## Calculated maximum shift of a host atom, density of states near the Fermi level and outward shift of the neighbours for tantalum vacancies in crystals that contain nitrogen

The table lists the maximum shift of a host atom, density of states near the Fermi level and outward shift of the neighbours of 10 tantalum vacancies in crystals that contain nitrogen. All values were calculated with r2SCAN in VASP 6.6.1.

| crystal | crystal structure | defect | max. shift of a host atom (Å) | DOS within 0.4 eV of the Fermi level (states/eV per atom) | mean outward shift of neighbours (Å) |
|---|---|---|---|---|---|
| TaW2N3 | R32 | Ta vacancy, cell of 23 atoms | 0.069 | 0.3 | 0.05 |
| Ta3WN4 | P-6m2 | Ta vacancy (site 1 of 2), cell of 31 atoms | 0.105 | 0.2 | 0.06 |
| Ta4NbN5 | P-6m2 | Ta vacancy (site 2 of 2), cell of 39 atoms | 0.155 | 0.2 | 0.07 |
| TaWN2 | Pmm2 | Ta vacancy, cell of 31 atoms | 0.105 | 0.3 | 0.07 |
| TaVN | P4/nmm | Ta vacancy, cell of 23 atoms | 0.169 | 0.5 | 0.08 |
| TiTaNb2N4 | P3m1 | Ta vacancy, cell of 31 atoms | 0.215 | 0.3 | 0.09 |
| Ta2Nb2CN3 | P3m1 | Ta vacancy (next to 6 N), cell of 31 atoms | 0.150 | 0.3 | 0.09 |
| TaNb3N4 | Pmm2 | Ta vacancy, cell of 31 atoms | 0.130 | 0.2 | 0.10 |
| TaN | WC type | Ta vacancy, cell of 35 atoms | 0.156 | 0.2 | 0.10 |
| Ta3CN2 | Pmm2 | Ta vacancy (site 3 of 4), cell of 23 atoms | 0.246 | 0.3 | 0.14 |

The maximum shift of a host atom ranges from 0.069 Å for the Ta vacancy in TaW2N3 to 0.246 Å for the Ta vacancy in Ta3CN2. When the crystals are compared, a larger outward shift of the neighbours is usually matched by a larger maximum shift of a host atom. Against this tendency, the maximum shift of a host atom of the Ta vacancy in TaNb3N4 (0.130 Å) is smaller than that of the Ta vacancy in TaVN (0.169 Å), although the Ta vacancy in TaNb3N4 has a larger outward shift of the neighbours (0.10 Å against 0.08 Å). Of these crystals, 3 contain tungsten. Their mean maximum shift of a host atom is 0.093 Å. For the others, it is 0.174 Å.